Change in volume per atom and distance to the site's neighbours across point defects in crystals that contain titanium, calculated values

For 16 point defects in crystals that contain titanium I calculated the change in volume per atom and distance to the site's neighbours with MACE-MPA-0 in MACE. The results are in the table that follows.

| crystal | crystal structure | defect | change in volume (%) | mean distance to neighbours (Å) |
|---|---|---|---|---|
| Ti3MoSi4 | Pmmm | Nb-doped, −1.5% biaxial strain in the (010) plane, cell of 32 atoms | 0.440 | 2.80 |
| TiSi2 | Fddd | 12.5% Mg | 1.298 | 2.75 |
| TiRuO4 | P-42_1m | 6.25% N | 1.474 | 2.08 |
| Ti3WO8 | Cmmm | Bi-doped, cell of 24 atoms | 6.608 | 2.31 |
| BaTiO3 | Pmm2 | Nb-doped, −3% biaxial strain in the (100) plane, cell of 40 atoms | 0.824 | 2.01 |
| TiH2 | fluorite | Nb-doped, cell of 24 atoms | 1.770 | 1.95 |
| Ti2CN | R-3m | O-doped, cell of 28 atoms | -0.150 | 2.21 |
| ZrTiN | Pmn2_1 | C-doped, cell of 24 atoms | 0.091 | 2.22 |
| Ti | hcp | 5.56% Sr | 4.707 | 3.08 |
| TiCoSi | P-62m | 11.1% Ge | 0.813 | 2.54 |
| TiVAl2O6 | R-3 | Hf-doped, cell of 40 atoms | 1.787 | 2.07 |
| HfTiN2 | P4/mmm | 12.5% C | 0.494 | 2.16 |
| TiMoN2 | P-6 | 11.1% Hf | 1.646 | 2.14 |
| TiTaNbC3 | P3m1 | Sn-doped, cell of 24 atoms | 1.728 | 2.27 |
| Hf2TiVO8 | Cm | 12.5% N | 0.291 | 1.97 |
| TiZn3 | Cu3Au type | 25% Zr | 3.007 | 2.85 |

No crystal in the table exceeds Ti with 5.56% Sr in distance to the site's neighbours (3.08 Å), and none falls below Nb-doped TiH2 (1.95 Å). I see no clear relation between change in volume per atom and distance to the site's neighbours in this table. Taking only the 3 crystals that contain silicon, I get a mean distance to the site's neighbours of 2.70 Å, compared with 2.26 Å for all other entries. Nb-doped BaTiO3 and TiCoSi with 11.1% Ge differ little in change in volume per atom (0.824 % versus 0.813 %) and clearly in distance to the site's neighbours (2.01 Å versus 2.54 Å).